**Distance to the site's neighbours and change in volume per atom for point defects in crystals that contain oxygen, as calculated**

For 16 point defects in crystals that contain oxygen, the table gives the distance to the site's neighbours and change in volume per atom. These are calculated values, obtained with MACE-MPA-0+D3(BJ) in MACE.

\begin{tabular}{lrrrr}
\hline
crystal & crystal structure & defect & mean distance to neighbours (Å) & change in volume (\%) \\
\hline
SnO2 & rutile & 25\% Pd & 2.035 & -2.17 \\
Bi2SiO5 & Cmc2\_1 & Ti-doped, cell of 32 atoms & 2.115 & -0.96 \\
MgZnO2 & P3m1 & Cu-doped, cell of 32 atoms & 2.007 & -0.27 \\
SrTiO3 & cubic perovskite & 14.3\% La & 2.725 & 0.16 \\
HfSnO4 & I4\_1md & 6.25\% N & 2.077 & 0.62 \\
In2O3 & Ia-3 & Cd-doped, cell of 40 atoms & 2.314 & 1.05 \\
Zr4HfO10 & I4/mmm & 12.5\% Y & 2.301 & 1.75 \\
ScHO2 & Cmc2\_1 & 6.25\% N & 1.035 & 1.76 \\
AlGaIn2O6 & R3 & Zn-doped, cell of 40 atoms & 2.118 & 1.77 \\
CsClO3 & P2\_1/m & 25\% Se & 1.713 & 1.86 \\
TaNbV2O10 & Pm & 10\% N & 1.589 & 2.51 \\
HfSiO4 & I-4m2 & Al-doped, +1\% biaxial strain in the (001) plane, cell of 24 atoms & 1.763 & 2.79 \\
MgMoO4 & P2/c & In-doped, cell of 24 atoms & 2.165 & 2.94 \\
MgO & rock salt & Na-doped, cell of 32 atoms & 2.236 & 3.20 \\
Al2O3 & R-3c & 2.38\% Br & 2.280 & 3.23 \\
NaNO3 & R-3c & 12.5\% Ge & 1.707 & 3.42 \\
\hline
\end{tabular}

If we sort the crystals by distance to the site's neighbours, their change in volume per atom follows no clear pattern. Of all the crystals in the table, SrTiO3 with 14.3% La has the largest distance to the site's neighbours, 2.725 Å, and ScHO2 with 6.25% N the smallest, 1.035 Å.